## Crystals of space group R-3m: volume per atom and density

Unnamed-code calculations at the PBE level were carried out for 10 crystals of space group R-3m, and the resulting volume per atom and density are tabulated below. Mean atomic masses are obtained from the formulas alone and were not calculated.

| crystal | volume per atom (Å³) | density (g/cm³) | mean atomic mass (u) |
|---|---|---|---|
| Sc2F3 | 15.2 | 3.2 | 29 |
| BaZrO2 | 22.6 | 4.8 | 65 |
| AgSi | 16.7 | 6.8 | 68 |
| YAl2N3 | 17.5 | 2.9 | 31 |
| CoSi | 11.1 | 6.5 | 44 |
| NbSn | 20.4 | 8.6 | 106 |
| Nb2SnTe3 | 31.8 | 6.0 | 115 |
| PtTeSe3 | 24.7 | 7.5 | 112 |
| SiF | 12.1 | 3.2 | 24 |
| KBr | 33.1 | 3.0 | 60 |

Where the mean atomic mass is higher, the volume per atom is, as a rule, larger too. This tendency is not followed by NbSn and KBr. Although NbSn has the higher mean atomic mass (106 u against 60 u), its volume per atom is smaller (20.4 Å³ against 33.1 Å³).

For CoSi relative to Sc2F3, too, the tendency is not observed. With 44 u against 29 u, the mean atomic mass of CoSi is higher, whereas its volume per atom of 11.1 Å³ is smaller than the value of 15.2 Å³ found for Sc2F3. The volume per atom ranges from 11.1 Å³ for CoSi to 33.1 Å³ for KBr.

The volumes calculated with PBE are as a rule slightly larger than measured, which makes the densities slightly too low.